Using PBEsol as implemented in the unnamed code, we computed the work function, surface energy and mean nearest-neighbour distance of 12 films that contain copper, and the table shows them side by side.

```
crystal            crystal structure    film  work function (eV)  surface energy (J/m²)  mean nearest-neighbour distance (Å)
Hf2Cu(001)                    I4/mmm  16.5 Å                 4.0                  2.763                               2.7835
ZrTaCu(100)                     I4mm   7.2 Å                 3.9                  2.273                               2.7074
Cu3Pd(311)                Cu3Au type   5.5 Å                 4.7                  1.968                               2.4860
AlNiCu(11-20)                   P3m1   5.3 Å                 4.3                  1.822                               2.3816
Al6CoNiCu2(11-20)               P3m1   8.1 Å                 4.7                  1.705                               2.3907
NiCu5(100)                      C2/m  12.2 Å                 5.0                  1.694                               2.4798
AlCu(100)                       C2/m  11.3 Å                 4.7                  1.428                               2.5434
YCu(110)                   CsCl type   7.3 Å                 3.3                  1.244                               2.8768
Cu3Ge(10-10)                P6_3/mmc  13.6 Å                 4.7                  1.213                               2.5258
Ba2CuO3(100)                    Immm   7.5 Å                 1.9                  0.960                               2.1038
CuAuSb(010)                     Pmm2   6.3 Å                 4.7                  0.802                               2.6290
CuAu2Sn3(11-20)                 R-3c   7.4 Å                 4.3                  0.796                               2.6473
```

There is no obvious trend linking mean nearest-neighbour distance to surface energy among these crystals. CuAu2Sn3(11-20) has the lowest surface energy in the set, 0.796 J/m², while that of Hf2Cu(001) is the highest, at 2.763 J/m².